The following 11 crystals of two elements were calculated with rVV10 in the unnamed plane-wave code, and the table gives their maximum zone-centre phonon frequency without LO shift and band gap. Unlike the other columns, the mean atomic mass is obtained from the formula and not computed.

| crystal | structure | max. phonon at Γ, no LO shift (cm⁻¹) | mean atomic mass (u) | band gap (eV) |
|---|---|---|---|---|
| As2Te3 | C2/m | 180.7 | 107 | 0.3 |
| PdSe2 | Pbca | 202.2 | 88 | 0.0 |
| PtSe2 | CdI2 type | 206.1 | 118 | 0.0 |
| GaTe | C2/m | 261.2 | 99 | 0.4 |
| VTe2 | P6_3/mmc | 271.9 | 102 | 0.0 |
| YCl | P-3m1 | 275.7 | 62 | 0.0 |
| Ni3Ge | Cu3Au type | 278.0 | 62 | 0.0 |
| VSe2 | P6_3/mmc | 319.1 | 70 | 0.0 |
| SiGe | P3m1 | 458.9 | 50 | 0.5 |
| MoS3 | P2_1/m | 510.6 | 48 | 0.3 |
| BeCl2 | Ibam | 664.5 | 27 | 6.2 |

The maximum zone-centre phonon frequency without LO shift and the mean atomic mass broadly move in opposite directions: a higher maximum zone-centre phonon frequency without LO shift usually comes with a lower mean atomic mass. VTe2 and PdSe2 do not follow this tendency. VTe2 has the higher maximum zone-centre phonon frequency without LO shift (271.9 cm⁻¹ against 202.2 cm⁻¹), but its mean atomic mass (102 u) is higher than that of PdSe2 (88 u). BeCl2 has the highest maximum zone-centre phonon frequency without LO shift in this set (664.5 cm⁻¹). The lowest value is that of As2Te3 (180.7 cm⁻¹). VTe2 (maximum zone-centre phonon frequency without LO shift 271.9 cm⁻¹) and YCl (maximum zone-centre phonon frequency without LO shift 275.7 cm⁻¹) are nearly matched in maximum zone-centre phonon frequency without LO shift. Their mean atomic masses, 102 u and 62 u, are not.